**Crystals that contain gallium: mean nearest-neighbour distance and formation energy**

For 12 crystals that contain gallium, we calculated the mean nearest-neighbour distance and formation energy with PET-OMAD-S+D3(BJ), running UPET. Here is what came out.

| crystal | structure | mean nearest-neighbour distance (Å) | formation energy (eV/atom) |
|---|---|---|---|
| Ga2In3As5 | Imm2 | 2.4857 | −0.172 |
| Al2GaIn2As5 | R3m | 2.4764 | −0.223 |
| GaAs | zinc blende | 2.4266 | −0.267 |
| Ga4As3P | Amm2 | 2.3800 | −0.289 |
| AlGa7As5P3 | Cm | 2.3684 | −0.314 |
| Al4GaP5 | I-4 | 2.3435 | −0.482 |
| Ga2S3 | Cc | 2.2374 | −0.788 |
| Y2Sc4GaInN8 | Pm | 2.2312 | −1.595 |
| GaInN2 | R-3m | 2.1730 | −0.078 |
| AlGaInN3 | P3m1 | 1.9402 | −0.681 |
| Al4GaInN6 | Cm | 1.9044 | −1.122 |
| GaAlN2 | Pmn2_1 | 1.8920 | −1.116 |

Where the formation energy is higher, the mean nearest-neighbour distance is usually larger too. GaInN2 and Ga4As3P go against this. The formation energy of GaInN2 is higher (−0.078 eV/atom versus −0.289 eV/atom), but its mean nearest-neighbour distance, 2.1730 Å, is smaller than the 2.3800 Å of Ga4As3P. The formation energy is highest for GaInN2 and lowest for Y2Sc4GaInN8, with values of −0.078 eV/atom and −1.595 eV/atom.